Listed here are 10 crystals that contain antimony with their volume per atom, formation energy and density, calculated at the PBEsol level using VASP 6.6.1.

\begin{tabular}{lrrr}
\hline
crystal & volume per atom (Å³) & formation energy (eV/atom) & density (g/cm³) \\
\hline
GaSb2As3 (I-4m2) & 27.90 & 0.164 & 5.34 \\
Ga4SbAs5 (I-4) & 24.72 & -0.103 & 5.21 \\
ZnSbAsO (P4/nmm) & 16.70 & -0.527 & 6.91 \\
Ga5SbAs4P2 (R3) & 23.05 & -0.145 & 5.00 \\
CdSb2 (P2\_1/m) & 27.36 & 0.065 & 7.20 \\
AlIn2Sb2P (Imm2) & 29.35 & -0.119 & 5.01 \\
MgNiSb (half-Heusler) & 18.12 & -0.427 & 6.25 \\
Sr2VSbO6 (P4/mmm) & 12.55 & -2.447 & 5.87 \\
Y2Pd2BiSb (R3m) & 23.61 & -1.066 & 8.46 \\
LiSbS3 (R3c) & 19.77 & -0.401 & 3.78 \\
\hline
\end{tabular}

At 29.35 Å³, the volume per atom of AlIn2Sb2P is the largest in the set. The smallest volume per atom belongs to Sr2VSbO6, with 12.55 Å³. Crystals with a higher formation energy mostly have a larger volume per atom as well. The tendency does not hold for CdSb2 and AlIn2Sb2P. The formation energy is 0.065 eV/atom for CdSb2 and -0.119 eV/atom for AlIn2Sb2P, so it is higher for CdSb2, whereas the volume per atom of CdSb2 (27.36 Å³) is smaller than that of AlIn2Sb2P (29.35 Å³). Another case I found runs against the trend as well. For MgNiSb the formation energy is -0.427 eV/atom and for Y2Pd2BiSb it is -1.066 eV/atom, so MgNiSb has the higher formation energy. Even so, the volume per atom of MgNiSb, 18.12 Å³, is smaller than that of Y2Pd2BiSb, 23.61 Å³.